I ran MS2 calculations in GPAW for 9 crystals with the bcc structure, and the table below gives the density of states near the Fermi level and Fermi velocity that came out of them. I should add that the structures used here had already been relaxed with PBEsol.

```
crystal  DOS within 0.2 eV of the Fermi level (states/eV per atom)  mean Fermi velocity (×10⁵ m/s)
Mo                                                             0.6                             8.1
Ta                                                             1.3                             6.1
Nb                                                             1.5                             5.7
Co                                                             0.9                             5.2
Ni                                                             0.8                             5.1
Fe                                                             0.8                             4.8
Mn                                                             1.5                             4.3
V                                                              1.7                             4.0
Ti                                                             2.2                             3.1
```

The density of states near the Fermi level tends to move opposite to the Fermi velocity, in the sense that crystals whose Fermi velocity is higher mostly have a lower density of states near the Fermi level. Not every pair fits, though. Nb has a Fermi velocity of 5.7 ×10⁵ m/s and Fe one of 4.8 ×10⁵ m/s, so Nb is the one with the higher Fermi velocity, and still its density of states near the Fermi level of 1.5 states/eV per atom is higher than the 0.8 states/eV per atom of Fe. The same happens with Ta and Ni. At 6.1 ×10⁵ m/s, Ta has a higher Fermi velocity than Ni (5.1 ×10⁵ m/s), but its density of states near the Fermi level (1.3 states/eV per atom) is still higher than that of Ni (0.8 states/eV per atom). The highest density of states near the Fermi level belongs to Ti and the lowest density of states near the Fermi level belongs to Mo, with values of 2.2 states/eV per atom and 0.6 states/eV per atom.